Below, 13 point defects in crystals that contain mercury are listed together with their maximum shift of a host atom and defect formation energy. All values were obtained from calculations with PBE in VASP 6.6.1.

| crystal | crystal structure | defect | max. shift of a host atom (Å) | defect formation energy (eV) |
|---|---|---|---|---|
| MnHg | CsCl type | Mn-on-Hg antisite, cell of 32 atoms | 0.141 | -0.04 |
| Cr2HgS4 | spinel | O interstitial, cell of 29 atoms | 0.556 | -0.53 |
| CsHg2 | cubic Laves | Hg interstitial, cell of 25 atoms | 0.920 | -0.13 |
| Zn2HgSn3P6 | P-4m2 | Sn vacancy (site 2 of 2), cell of 23 atoms | 0.167 | 4.29 |
| Cd2HgSeS2 | P3m1 | H interstitial, cell of 25 atoms | 0.677 | 0.82 |
| CdHg2Te2Se | P3m1 | Te-on-Se antisite, cell of 24 atoms | 0.116 | 0.19 |
| Mg5Hg3 | P6_3/mcm | Hg-on-Mg antisite (5-fold site), cell of 32 atoms | 0.167 | 0.89 |
| ZnHgTeS | P3m1 | Te vacancy, cell of 35 atoms | 2.758 | 1.49 |
| Ti3Hg | Pm-3n | Hg-on-Ti antisite, cell of 32 atoms | 0.157 | 1.63 |
| LiHg3 | P6_3/mmc | Li-on-Hg antisite, cell of 24 atoms | 0.335 | -0.78 |
| ZnHg2S3 | P3m1 | Hg interstitial, cell of 25 atoms | 1.575 | 2.23 |
| Cd4HgS5 | R3m | Hg interstitial, cell of 31 atoms | 1.182 | 2.11 |
| Hg2PBr | R3m | Br-on-P antisite, cell of 28 atoms | 0.711 | -1.78 |

In the present data, the maximum shift of a host atom and the defect formation energy are not related in any evident way. The mean defect formation energy is 2.67 eV among the 3 crystals that contain zinc and 0.24 eV among the others. With 4.29 eV, the defect formation energy of the Sn vacancy in Zn2HgSn3P6 is the highest in the table. That of the Br-on-P antisite in Hg2PBr, -1.78 eV, is the lowest. All defects are taken as neutral. Their energies are given for atoms exchanged with the pure elements.